I ran PBE calculations in VASP for 9 point defects in crystals that contain antimony and collected their change in volume per atom and distance to the site's neighbours in the table below.

```
crystal     crystal structure                      defect  change in volume (%)  mean distance to neighbours (Å)
Al4GaSb4As                 Cm  Pb-doped, cell of 30 atoms                   2.7                            2.921
AlGaSbAs                 P3m1                       25% O                  -3.1                            2.340
SbAs4                    C2/m  Si-doped, cell of 30 atoms                  -1.3                            2.873
InSb                 wurtzite                    5.56% Te                   1.1                            2.994
GaIn2Sb3                   Pm                      25% Pb                   3.1                            3.014
Ga2SbAs                 P-4m2  Si-doped, cell of 32 atoms                   0.3                            2.550
NbSb2                    C2/m                     16.7% W                  -0.9                            2.922
GaIn3Sb4                   Cm                     12.5% S                  -1.9                            2.696
Al5SbAs4                  R3m   C-doped, cell of 30 atoms                  -4.5                            2.032
```

As a rule in this table, a larger distance to the site's neighbours goes together with a larger change in volume per atom. Si-doped SbAs4 and Si-doped Ga2SbAs go against this. Si-doped SbAs4 has the larger distance to the site's neighbours of the two, 2.873 Å compared with 2.550 Å, but its change in volume per atom, -1.3 %, is smaller than the 0.3 % of Si-doped Ga2SbAs.